Each row gives one of 9 crystals that contain iodine. The columns hold the Young's modulus, bulk modulus, density and maximum zone-centre phonon frequency without LO shift, as calculated with PBEsol in the unnamed code.

| crystal | structure | Young's modulus (GPa) | bulk modulus (GPa) | density (g/cm³) | max. phonon at Γ, no LO shift (cm⁻¹) |
|---|---|---|---|---|---|
| FePI | Pmn2_1 | 174.05 | 104.40 | 6.81 | 393.4 |
| CsPbI3 | cubic perovskite | 19.50 | 17.39 | 4.88 | 77.2 |
| SnPI | Cm | 30.51 | 24.04 | 5.05 | 329.2 |
| Th2PIO2 | P4mm | 99.81 | 49.47 | 8.61 | 485.0 |
| Cs2ZrI6 | Fm-3m | 15.13 | 11.07 | 4.85 | 180.1 |
| InI | Cmcm | 28.49 | 20.99 | 5.80 | 88.1 |
| Na2HIO | Pnma | 13.59 | 11.99 | 2.63 | 3665.2 |
| Th2BiIO2 | P4mm | 117.83 | 69.24 | 10.47 | 385.4 |
| RbPbI3 | Cmcm | 16.81 | 15.76 | 5.26 | 108.5 |

Where the bulk modulus is higher, the Young's modulus is mostly higher too. Compare Na2HIO with Cs2ZrI6. The bulk modulus of Na2HIO is higher, at 11.99 GPa versus 11.07 GPa. Its Young's modulus, at 13.59 GPa versus 15.13 GPa, is lower all the same. The bulk modulus ranges from 11.07 GPa for Cs2ZrI6 to 104.40 GPa for FePI. Averaged over the 3 crystals that contain phosphorus, the bulk modulus is 59.30 GPa. Averaged over all others, it is 24.41 GPa.